Table of density of states near the Fermi level and Fermi velocity for crystals with the Heusler structure

Calculations with PW91 in GPAW 26.7.0 gave the density of states near the Fermi level and Fermi velocity shown here. The table contains 14 crystals with the Heusler structure. Before these calculations, all structures were relaxed with PBEsol. The mean atomic mass is not a result of the calculations. It follows from the formula.

```
crystal  mean atomic mass (u)  DOS within 0.2 eV of the Fermi level (states/eV per atom)  mean Fermi velocity (×10⁵ m/s)
Al2CoCu                    44                                                       0.51                             5.6
MnCo2Si                    50                                                       0.30                             5.2
MgZn2Cu                    55                                                       0.23                            12.4
Li2MgTl                    61                                                       0.29                            10.9
Ga2CoCu                    65                                                       0.51                             5.8
MgZn2Ag                    66                                                       0.24                            12.7
MnNi2Sn                    73                                                       0.65                             4.5
FeCoPd2                    82                                                       1.51                             2.3
CoCuAg2                    85                                                       1.47                             2.0
TiTaFe2                    85                                                       0.78                             3.5
MgZn2Au                    88                                                       0.19                            14.0
In2CoCu                    88                                                       0.58                             5.5
MgZn2Hg                    89                                                       0.32                            13.4
FeCoPt2                   126                                                       1.36                             2.6
```

MgZn2Au has the highest Fermi velocity, with 14.0 ×10⁵ m/s. CoCuAg2 has the lowest, with 2.0 ×10⁵ m/s. As a rule, a higher Fermi velocity comes with a lower density of states near the Fermi level. The trend is clear but not strict. Ga2CoCu and MnCo2Si form an exception. The Fermi velocity of Ga2CoCu is 5.8 ×10⁵ m/s, against 5.2 ×10⁵ m/s for MnCo2Si. The density of states near the Fermi level of Ga2CoCu is 0.51 states/eV per atom, which is higher than the 0.30 states/eV per atom of MnCo2Si. Among the crystals, 5 contain magnesium. Their mean Fermi velocity is 12.7 ×10⁵ m/s, against 4.1 ×10⁵ m/s for the rest.